All values below are calculated results, not measurements: electron affinity and band gap of 11 sheets that contain tungsten, obtained with HSE06@PBE using GPAW 26.7.0. Before these calculations, all crystal structures were relaxed with rev-vdW-DF2.

```
crystal                      form  electron affinity (eV)  band gap (eV)
WCl2O2               single layer                   5.673            3.3
WMoBr4O4             single layer                   5.400            2.2
WBr2O2               single layer                   5.663            1.9
WSe2                     2 layers                   3.351            1.9
WMoSe4                   2 layers                   3.496            1.8
WS2                      3 layers                   3.685            1.7
WMoTe2Se2                2 layers                   3.457            1.5
WMoTe3Se                 2 layers                   3.299            1.4
WTe2       turned 180°, Te over W                   3.309            1.3
WMoTe4                   3 layers                   3.515            1.3
WTeSe                    4 layers                   3.173            1.2
```

Of all entries, WCl2O2 has the largest band gap, at 3.3 eV. WTeSe has the smallest, at 1.2 eV. In most cases, the crystal with the larger electron affinity also has the larger band gap. The tendency breaks for WMoTe4 and WSe2. Although the electron affinity of WMoTe4 (3.515 eV) is larger than that of WSe2 (3.351 eV), the band gap of WMoTe4 (1.3 eV) is smaller than that of WSe2 (1.9 eV). WCl2O2 and WBr2O2 have nearly the same electron affinity (5.673 eV and 5.663 eV) but clearly different band gap (3.3 eV and 1.9 eV). 3 of the crystals contain oxygen. Their mean band gap is 2.5 eV, compared with 1.5 eV for the rest.